## Calculated mean nearest-neighbour distance and minimum direct gap of crystals of space group Pm-3m that contain nitrogen

This table gives calculated values of the mean nearest-neighbour distance and minimum direct gap for 7 crystals of space group Pm-3m that contain nitrogen. The calculations used LAK as implemented in VASP.

| crystal | mean nearest-neighbour distance (Å) | minimum direct gap (eV) |
|---|---|---|
| GaAl3N4 | 2.05 | 3.13 |
| ScGa3N4 | 2.17 | 0.82 |
| Sc3InN4 | 2.29 | 1.34 |
| Ca3SbN | 2.64 | 0.69 |
| Ca3BiN | 2.67 | 0.52 |
| Sr3SbN | 2.83 | 0.53 |
| Sr3BiN | 2.86 | 0.42 |

There is a tendency for the mean nearest-neighbour distance to be smaller where the minimum direct gap is larger. Sc3InN4 and ScGa3N4 go against this tendency. The minimum direct gap of Sc3InN4 is larger (1.34 eV against 0.82 eV), while its mean nearest-neighbour distance is larger: 2.29 Å against 2.17 Å. Of the crystals in the table, Sr3BiN has the largest mean nearest-neighbour distance at 2.86 Å, and GaAl3N4 has the smallest, at 2.05 Å.